Listed below are the maximum atomic spin moment and maximum gap near the Fermi level of 9 point defects in crystals that contain manganese. The numbers come from calculations with PBE as the method and Quantum ESPRESSO 7.5 as the code.

| crystal | crystal structure | defect | max. spin moment of an atom (μB) | max. gap near the Fermi level (eV) |
|---|---|---|---|---|
| V2Mn2O7 | C2/m | Cu-doped, cell of 33 atoms | 3.7 | 0.28 |
| CaMnO3 | Pnma | 4.17% N | 2.3 | 0.29 |
| Ti2MnNiO6 | R3 | Cr-doped, cell of 40 atoms | 3.9 | 0.49 |
| Mn3Cd2O8 | P6_3mc | N-doped, cell of 26 atoms | 2.4 | 0.51 |
| MnCoF4 | Cmm2 | Mn-on-Co antisite, cell of 24 atoms | 4.2 | 0.77 |
| ZrMnO3 | R3c | In-doped, cell of 40 atoms | 4.0 | 0.78 |
| TiMnO3 | R-3 | Mn-on-Ti antisite, cell of 40 atoms | 3.9 | 0.79 |
| RbMnF3 | cubic perovskite | Mn vacancy, cell of 29 atoms | 4.1 | 0.95 |
| Mg3MnTe4 | P-4m2 | Cu-doped, cell of 32 atoms | 4.2 | 1.17 |

In most pairs of crystals, the one with the larger maximum atomic spin moment also has the larger maximum gap near the Fermi level. The maximum atomic spin moment of the Mn-on-Co antisite in MnCoF4 is larger than that of the Mn-on-Ti antisite in TiMnO3, 4.2 μB compared with 3.9 μB, and still its maximum gap near the Fermi level is smaller: 0.77 eV for the Mn-on-Co antisite in MnCoF4, 0.79 eV for the Mn-on-Ti antisite in TiMnO3.